**Crystals that contain boron: band gap, density and volume per atom**

This entry lists 10 crystals that contain boron together with their band gap, density and volume per atom, which I obtained from PW91 calculations in Quantum ESPRESSO. The column with mean atomic mass is taken from the formula, not from any calculation. PW91 tends to give slightly larger volumes than measured, and therefore slightly low densities.

| crystal | structure | mean atomic mass (u) | band gap (eV) | density (g/cm³) | volume per atom (Å³) |
|---|---|---|---|---|---|
| BN | zinc blende | 12.41 | 4.51 | 3.5 | 5.950 |
| AlB3N4 | P-43m | 14.43 | 3.64 | 3.4 | 7.078 |
| AlBN2 | P-4m2 | 16.45 | 3.10 | 3.3 | 8.200 |
| Al3BN4 | P-43m | 18.47 | 3.40 | 3.3 | 9.395 |
| InBN2 | P3m1 | 38.41 | 0.80 | 6.0 | 10.669 |
| InBN2 | R-3m | 38.41 | 0.39 | 7.0 | 9.088 |
| BAs | NiAs type | 42.87 | 0.00 | 5.6 | 12.689 |
| BAs | wurtzite | 42.87 | 1.17 | 5.1 | 13.973 |
| BAs | zinc blende | 42.87 | 1.23 | 5.1 | 13.988 |
| TaB2 | P6/mmm | 67.52 | 0.00 | 12.2 | 9.220 |

I get a mean density of 3.3 g/cm³ for the 3 crystals that contain aluminium and 6.4 g/cm³ for the remaining ones. There is a tendency for the band gap to be smaller in crystals whose density is higher, but it does not hold for every pair. An exception I find is BN, whose density (3.5 g/cm³) is higher than that of AlBN2 (3.3 g/cm³) while its band gap (4.51 eV) is larger than that of AlBN2 (3.10 eV).